## Calculated band gaps of crystals of space group P3m1 that contain sulfur

The table lists the band gaps of 6 crystals of space group P3m1 that contain sulfur, calculated with LDA in ABINIT. The geometries were not optimised in these runs but taken from relaxations performed with PBE+D3(BJ). Mean atomic mass is included as a quantity fixed by the formula, independent of the calculations.

```
crystal    mean atomic mass (u)  band gap (eV)
W2Se3S                   106.11           0.74
Ga4TeSeS2                 68.70           0.00
In4TeSeS2                 91.25           0.00
GeSnSeS3                  61.08           0.00
Al4TeSeS2                 47.33           0.25
ZrSeS                     67.42           0.31
```

Within this set, the band gap shows no consistent dependence on the mean atomic mass. Ga4TeSeS2 (mean atomic mass 68.70 u, band gap 0.00 eV) and ZrSeS (mean atomic mass 67.42 u, band gap 0.31 eV) are nearly matched in the first property and distinct in the second.

With LDA, calculated band gaps tend to fall below those obtained by measurement.